The table lists the density and volume per atom of 15 crystals that contain strontium, calculated with MACE-MPA-0 in MACE 0.3.16. Mean atomic masses need no calculation of the kind above. They are read off the chemical formula.

```
crystal	density (g/cm³)	volume per atom (Å³)	mean atomic mass (u)
SrHf2PbO6 (I-42m)	8.811	14.09	74.8
SrHfBi2Sb4 (P4/mmm)	8.644	28.12	146.4
Sr2CrReO6 (Fm-3m)	6.800	12.44	50.9
Sr2CoReO6 (I4/m)	6.624	12.94	51.6
SrZr2PbO6 (P4/mmm)	6.416	14.84	57.3
Sr4ZrHf2NbO12 (I4/mmm)	6.341	14.19	54.2
SrZr2PbO6 (Cm)	6.293	15.13	57.3
SrLaTiFeO6 (F-43m)	5.726	12.36	42.6
Sr2ZrRuO6 (Pmm2)	5.584	13.78	46.4
BaSrO2 (R-3m)	5.439	19.61	64.2
SrLi2TaNbO7 (I4mm)	5.432	12.41	40.6
Sr2NbAlO6 (P4/mmm)	5.186	12.52	39.1
Sr2MgMoO6 (Fm-3m)	5.075	12.81	39.1
Sr4Nb2O9 (P-3m1)	4.706	16.00	45.4
SrCu2B2O6 (I4/mcm)	3.873	12.95	30.2
```

Crystals with a higher mean atomic mass mostly have a larger volume per atom as well. SrHf2PbO6 and Sr4Nb2O9 run counter to this tendency. The mean atomic mass of SrHf2PbO6 (74.8 u) exceeds that of Sr4Nb2O9 (45.4 u), whereas the volume per atom of SrHf2PbO6 (14.09 Å³) is smaller than that of Sr4Nb2O9 (16.00 Å³).